**A table of volume per atom and bulk modulus for crystals of space group R3m**

For this exercise we took 10 crystals of space group R3m and calculated their volume per atom and bulk modulus with PET-OMat-S, using UPET 0.3.1. The results are in the table. We did not calculate the mean atomic mass. It came straight from the formula of each crystal.

\begin{tabular}{lrrr}
\hline
crystal & volume per atom (Å³) & bulk modulus (GPa) & mean atomic mass (u) \\
\hline
PdSnSb2 & 31.5 & 50.04 & 117.16 \\
GaIn4Sb5 & 35.3 & 39.03 & 113.78 \\
Ga5Bi2Sb3 & 31.5 & 38.20 & 113.19 \\
GeSn2C & 22.8 & 62.24 & 80.52 \\
Ga2CS & 16.5 & 80.77 & 45.88 \\
Be3CdSe2S2 & 18.4 & 66.19 & 45.19 \\
CaMgSi2Ge2 & 21.7 & 55.20 & 44.30 \\
Na3LiBr3Cl & 31.9 & 15.63 & 43.88 \\
SiSnC2 & 13.4 & 156.65 & 42.70 \\
KVS2 & 20.9 & 55.69 & 38.54 \\
\hline
\end{tabular}

Looking down the bulk modulus column, we found the largest value for SiSnC2 (156.65 GPa) and the smallest for Na3LiBr3Cl (15.63 GPa). When we sorted the crystals by bulk modulus, the volume per atom mostly went the other way: where the bulk modulus was higher, the volume per atom was usually smaller. The trend did not hold for every pair. GaIn4Sb5 had the higher bulk modulus (39.03 GPa against 38.20 GPa), yet its volume per atom (35.3 Å³) was larger than that of Ga5Bi2Sb3 (31.5 Å³). Averaged over the 3 crystals that contain carbon, the bulk modulus was 99.89 GPa. Averaged over the others, it was 45.71 GPa.